### Lattice parameter a and density across crystals of space group F-43m that contain oxygen

The table below lists lattice parameter a and density for 14 crystals of space group F-43m that contain oxygen, all calculated with PET-MAD-S 1.6 in UPET.

\begin{tabular}{lrr}
\hline
crystal & a (Å) & density (g/cm³) \\
\hline
BaSrMgWO6 & 8.013 & 6.8 \\
BaSrNiAsO6 & 7.749 & 6.5 \\
BaCaZrHfO6 & 8.287 & 6.3 \\
BaSrZrSnO6 & 8.273 & 6.2 \\
LiLaHfTiO6 & 7.937 & 6.2 \\
SrHfMoO6 & 7.935 & 6.1 \\
SrCaZrHfO6 & 8.221 & 5.9 \\
CaHfMoO6 & 7.890 & 5.6 \\
SrCaZrSnO6 & 8.168 & 5.3 \\
HfSiO4 & 8.191 & 3.3 \\
CsLiCrO4 & 8.091 & 3.2 \\
K2ScBO4 & 7.842 & 2.7 \\
ZrSiO4 & 8.224 & 2.2 \\
TiSiO4 & 7.882 & 1.9 \\
\hline
\end{tabular}

Knowing the lattice parameter a here doesn't tell you much about the density. Calculations of this kind don't show whether all of these crystals can be made, and some exist only on paper.